# Crystals of 5 elements: volume per atom, density and band gap

We calculated the volume per atom, density and band gap of 17 crystals of 5 elements. The method was r2SCAN. The program was VASP. The results are collected in the table below. The mean atomic mass was not computed by the program. It is simply worked out from the formula.

```
crystal                 volume per atom (Å³)  density (g/cm³)  mean atomic mass (u)  band gap (eV)
AlGa3SbPN2 (Pm)                       17.977            4.814                    52           0.00
TiTaVWC2 (Pm)                         12.478           10.815                    81           0.00
CoNi5PdIrSi8 (Pm)                     12.550            7.242                    55           0.00
Zn2SnPbSb2As2 (C2)                    29.052            6.073                   106           0.00
ZrTa2Nb2MoN6 (P-6)                    11.598            9.771                    68           0.00
BaAg2GeSe2S2 (Fmm2)                   25.259            5.323                    81           0.69
CsK3Ti2Ag4Te8 (Amm2)                  34.250            4.843                   100           1.07
AlGa2InAs3P (Pm)                      23.428            4.758                    67           1.20
YScAlInN4 (Pm)                        12.317            5.590                    41           1.82
Na2CaYCuS4 (P-42m)                    25.233            2.682                    41           1.87
BaCaZrTiO6 (P4mm)                     13.574            5.046                    41           2.02
AlInAg2W4O16 (P2)                     12.116            7.703                    56           2.29
BaSrNiWO6 (F-43m)                     12.752            7.338                    56           2.52
Cs3RbAg2Bi2F12 (P-4m2)                20.288            5.508                    67           3.05
Mg3ZnBe2Cd2S8 (P2)                    20.531            3.223                    40           3.20
KCaZrTaO6 (F-43m)                     13.380            5.552                    45           3.24
CsRb3Li2In2Cl12 (R3m)                 27.047            3.248                    53           4.00
```

There is a tendency in the table. Crystals with a larger volume per atom generally show a lower density. It holds for most crystals, but not necessarily for all. Take Zn2SnPbSb2As2 and AlGa3SbPN2 as a counterexample. Their volume per atom values are 29.052 Å³ and 17.977 Å³. Their density values are 6.073 g/cm³ and 4.814 g/cm³. So Zn2SnPbSb2As2 has the larger volume per atom, but its density is higher. Why is Zn2SnPbSb2As2 denser than AlGa3SbPN2? Its atoms take up more room, so that is not the answer. The answer is mass. The atoms of Zn2SnPbSb2As2 weigh 106 u on average, and those of AlGa3SbPN2 weigh 52 u. Density is mean atomic mass over volume per atom, and here the mass wins. A similar volume per atom does not mean a similar density. TiTaVWC2 has 12.478 Å³ and YScAlInN4 has 12.317 Å³. Yet their density values are 10.815 g/cm³ and 5.590 g/cm³. The volume per atom is largest for CsK3Ti2Ag4Te8. Its value is 34.250 Å³. The volume per atom is smallest for ZrTa2Nb2MoN6. Its value is 11.598 Å³. Take the 3 crystals that contain caesium. Their volume per atom averages 27.195 Å³. The other crystals average 17.303 Å³.